Each row is one of 13 crystals that contain antimony. The columns give the density and mean nearest-neighbour distance. These are calculated values (MACE-MPA-0, MACE 0.3.16).

| crystal | density (g/cm³) | mean nearest-neighbour distance (Å) |
|---|---|---|
| InCo2Sb (C2/m) | 8.819 | 2.5570 |
| CoCuSbAs (P3m1) | 8.014 | 2.4675 |
| La2CuAgSb4 (P-4m2) | 7.417 | 3.0109 |
| SrSbNO2 (I4/mcm) | 6.202 | 2.1759 |
| InAlSb2 (C222) | 6.138 | 2.9015 |
| ScNbAl2Sb2 (Amm2) | 6.016 | 2.8302 |
| CaSb2 (Cmcm) | 5.441 | 3.1464 |
| Ge2Sb2Se5 (Cm) | 5.225 | 2.6526 |
| Al6Sb5As (P-62m) | 5.161 | 2.7464 |
| AlGaInSb3 (Pmn2_1) | 5.026 | 2.7067 |
| AlGaInSb3 (Imm2) | 5.023 | 2.7182 |
| Al2InSb3 (Imm2) | 4.654 | 2.7071 |
| Rb4FeSbCl12 (P4/mmm) | 2.818 | 2.5989 |

Plot density against mean nearest-neighbour distance for these crystals. The points show no clear pattern. Rb4FeSbCl12 has the lowest density of all entries. InCo2Sb has the highest density.

Whether all of these crystals can be made is not clear from these calculations. Some of them exist only on paper.